This brief covers 12 films with (110) faces. Their minimum direct gap, electron affinity and ionisation energy, as listed in the table, were calculated with PBE in GPAW 26.7.0. The crystal structures had been relaxed beforehand with PBEsol.

| crystal | crystal structure | film | minimum direct gap (eV) | electron affinity (eV) | ionisation energy (eV) |
|---|---|---|---|---|---|
| Hg5Te3Se2(110) | – | 12 Å, Se at the surface | 0.294 | 4.7 | 5.028 |
| AlP(110) | zinc blende | 7.7 Å | 1.794 | 4.2 | 5.670 |
| ZnSe(110) | zinc blende | 10.0 Å | 1.907 | 3.7 | 5.636 |
| GeSe2(110) | I-42d | 6.1 Å | 1.554 | 3.9 | 5.403 |
| KBiS2(110) | P4/mmm | 17.8 Å | 0.152 | 4.2 | 4.318 |
| CaSO4(110) | F-43m | 6.0 Å | 5.139 | 2.3 | 7.408 |
| BN(110) | – | 8 Å, B at the surface | 3.028 | 4.0 | 6.409 |
| Ta2O5(110) | Cmmm | 11.1 Å | 2.858 | 4.1 | 6.497 |
| MgO(110) | rock salt | 4.5 Å | 1.342 | 3.1 | 4.426 |
| MgCdS2(110) | P4/mmm | 15.9 Å | 1.281 | 4.5 | 4.801 |
| SnSiO4(110) | C222_1 | 15.3 Å | 2.830 | 5.7 | 8.273 |
| GaP(110) | zinc blende | 7.7 Å | 1.924 | 4.1 | 5.325 |

Crystals with a higher ionisation energy tend to have a larger minimum direct gap as well. Hg5Te3Se2(110) and MgO(110) run against this tendency. The ionisation energy of Hg5Te3Se2(110) is higher (5.028 eV against 4.426 eV), yet its minimum direct gap is smaller (0.294 eV against 1.342 eV). The 4 crystals that contain oxygen have a mean minimum direct gap of 3.042 eV, compared with 1.492 eV for the rest.